The table lists mean nearest-neighbour distance and maximum zone-centre phonon frequency without LO shift for 11 crystals that contain manganese, calculated with MACE-MPA-0 in MACE.

| crystal | structure | mean nearest-neighbour distance (Å) | max. phonon at Γ, no LO shift (cm⁻¹) |
|---|---|---|---|
| NbMnO4 | Cmmm | 1.9884 | 720.5 |
| MgMn2CdO4 | Pm | 2.0535 | 482.5 |
| SmMn2Si2 | I4/mmm | 2.5148 | 341.3 |
| Mn5Co3Pt2 | P4/mmm | 2.5609 | 265.2 |
| MnFeCo2 | Imm2 | 2.4518 | 265.1 |
| TiVMn | Imma | 2.5473 | 244.8 |
| MnFePdPt | Cmmm | 2.6282 | 234.9 |
| VMn | CsCl type | 2.4900 | 233.1 |
| Mn3Cu5Ag2 | P4/mmm | 2.6369 | 223.6 |
| MnCo4Pd2Pt | Pmmm | 2.6264 | 216.0 |
| MnCd | CsCl type | 2.8398 | 171.2 |

The mean nearest-neighbour distance tends to fall as the maximum zone-centre phonon frequency without LO shift rises, with some exceptions. Not every pair follows this. For Mn5Co3Pt2 the maximum zone-centre phonon frequency without LO shift is 265.2 cm⁻¹, for VMn it is 233.1 cm⁻¹, yet the mean nearest-neighbour distance of Mn5Co3Pt2, at 2.5609 Å, is larger than the 2.4900 Å of VMn. The mean nearest-neighbour distance spans 1.9884 Å (NbMnO4) to 2.8398 Å (MnCd).

Caveat: the calculations say nothing on whether all these crystals can be made, and some are paper crystals only.